## Values of Poisson's ratio, minimum direct gap and Young's modulus in crystals of two elements

Using the unnamed code and rVV10, we obtained the Poisson's ratio, minimum direct gap and Young's modulus of 14 crystals of two elements, listed in the table that follows.

```
crystal	structure	Poisson's ratio	minimum direct gap (eV)	Young's modulus (GPa)
ZrSe2	P2_1/c	0.268	0.746	70.5
HgI2	P4_2/nmc	0.364	0.780	14.2
BP	P-6m2	0.235	0.824	108.4
ZrSe2	Pca2_1	0.315	0.845	80.7
BP	R3m	0.234	0.883	108.2
MoTe2	R3m	0.247	1.000	60.9
Al2Se5	C2/m	0.253	1.397	34.4
WO2	P6_3/mmc	0.269	1.477	154.8
ZnI2	P4_2/nmc	0.296	1.939	22.9
Se2C	Pa-3	0.332	2.241	9.8
MoO3	Pnma	0.196	2.701	103.5
MoO3	P2_1/m	0.195	2.708	103.3
BAs	zinc blende	0.134	3.292	279.9
ZnCl2	R-3m	0.312	3.869	32.0
```

On the whole, the Young's modulus falls as the Poisson's ratio rises. One departure concerns WO2 and MoO3 (P2_1/m). With 0.269, WO2 has a higher Poisson's ratio than MoO3 (P2_1/m) with 0.195, but its Young's modulus is higher: 154.8 GPa compared with 103.3 GPa. The Poisson's ratio ranges from 0.134 for BAs to 0.364 for HgI2.